## Band gap, formation energy, Debye temperature and density, computed for crystals that contain gallium

The following table gives band gap, formation energy, Debye temperature and density for 9 crystals that contain gallium, as calculated by the unnamed code at the PBE level. Some of these crystals exist only on paper. Calculations of this kind cannot show which of them can be made.

<table>
<tr><th>crystal</th><th>band gap (eV)</th><th>formation energy (eV/atom)</th><th>elastic Debye temperature (K)</th><th>density (g/cm³)</th></tr>
<tr><td>GaIn3S6 (R3)</td><td>0.2</td><td>−0.5158</td><td>266.22</td><td>4.615</td></tr>
<tr><td>GaIn2Sb2As (P3m1)</td><td>0.0</td><td>−0.1503</td><td>217.47</td><td>5.334</td></tr>
<tr><td>Sc3Ga2InN6 (R3)</td><td>1.8</td><td>−0.9122</td><td>478.22</td><td>4.752</td></tr>
<tr><td>Ca2Al7GaO14 (P1)</td><td>3.8</td><td>−2.9125</td><td>542.76</td><td>3.011</td></tr>
<tr><td>Al2Ga2As3P (Fmm2)</td><td>1.1</td><td>−0.4429</td><td>374.76</td><td>4.075</td></tr>
<tr><td>AlGa3Co4 (Im-3m)</td><td>0.0</td><td>−0.3404</td><td>444.99</td><td>8.256</td></tr>
<tr><td>GaInAsN (I2_12_12_1)</td><td>0.0</td><td>0.0301</td><td>321.26</td><td>5.848</td></tr>
<tr><td>GaIn2SbAs2 (P-3m1)</td><td>0.0</td><td>−0.0047</td><td>195.96</td><td>6.575</td></tr>
<tr><td>AlGa6N7 (C2/m)</td><td>0.8</td><td>−0.1293</td><td>723.57</td><td>6.755</td></tr>
</table>

A larger band gap mostly goes with a higher Debye temperature. GaIn3S6 departs from the tendency relative to AlGa3Co4: band gap 0.2 eV against 0.0 eV, Debye temperature 266.22 K against 444.99 K. Its Debye temperature is thus lower although its band gap is larger. The tendency also fails for Sc3Ga2InN6 relative to AlGa6N7. With band gap values of 1.8 eV and 0.8 eV, Sc3Ga2InN6 has the larger band gap, whereas its Debye temperature of 478.22 K is lower than the value of 723.57 K for AlGa6N7. Debye temperature ranges from 195.96 K for GaIn2SbAs2 to 723.57 K for AlGa6N7.